Below are the calculated ionisation energy, band gap and electron affinity of 20 films that contain potassium. All values come from r2SCAN calculations in VASP. The structures used here had been relaxed with PBEsol in a previous step.

| crystal | crystal structure | film | ionisation energy (eV) | band gap (eV) | electron affinity (eV) |
|---|---|---|---|---|---|
| KSbF6(001) | Fm-3m | 9.0 Å | 10.3 | 6.29 | 3.987 |
| KCl(001) | rock salt | 12.5 Å | 6.5 | 5.81 | 0.733 |
| KClO3(010) | – | 8 Å, O at the surface | 7.0 | 5.58 | 1.388 |
| KNaCl2(110) | – | 9 Å, Na at the surface | 6.6 | 4.92 | 1.704 |
| KHS(110) | P2_1/m | 9.5 Å | 4.8 | 3.87 | 0.943 |
| K3S2Cl3O7(010) | – | 8 Å, S at the surface | 6.4 | 3.80 | 2.624 |
| KLaTiO4(100) | P4/nmm | 7.6 Å | 4.8 | 3.34 | 1.450 |
| K3Se2Cl3O7(010) | – | 8 Å, Se at the surface | 6.0 | 2.70 | 3.325 |
| K2SeCl2O5(010) | – | 11 Å, Se at the surface | 6.2 | 2.64 | 3.534 |
| CsKZn2P2(11-20) | – | 8 Å, Cs at the surface | 3.1 | 1.64 | 1.464 |
| KBiS2(11-20) | – | 10 Å, K at the surface | 4.5 | 1.47 | 3.010 |
| K3AuGe4(100) | Pmmn | 6.6 Å | 2.9 | 1.06 | 1.810 |
| K3Ag2Bi5S10(11-20) | – | 10 Å, Ag at the surface | 5.4 | 1.03 | 4.407 |
| K4ZnAs2(11-20) | R-3m | 14.2 Å | 2.9 | 0.75 | 2.178 |
| KTi2AlO6(110) | Amm2 | 6.4 Å | 4.0 | 0.72 | 3.259 |
| KMgBi(100) | – | 7 Å, K at the surface | 3.7 | 0.72 | 3.007 |
| K2Sn2AsP(10-10) | – | 7 Å, P at the surface | 3.1 | 0.51 | 2.618 |
| K2Sn2SbAs(10-10) | – | 7 Å, Sb at the surface | 3.5 | 0.45 | 3.007 |
| K2PdO2(010) | Immm | 10.5 Å | 2.0 | 0.43 | 1.558 |
| KMg3In2Bi3(100) | – | 7 Å, In at the surface | 4.6 | 0.33 | 4.315 |

The band gap and the ionisation energy tend to rise together: a larger band gap usually comes with a higher ionisation energy. K3AuGe4(100) does not follow this tendency: its band gap is larger than that of KMg3In2Bi3(100) (1.06 eV compared with 0.33 eV), yet its ionisation energy is lower (2.9 eV compared with 4.6 eV). The 6 crystals that contain chlorine have a mean band gap of 4.24 eV. For the others, the mean is 1.61 eV.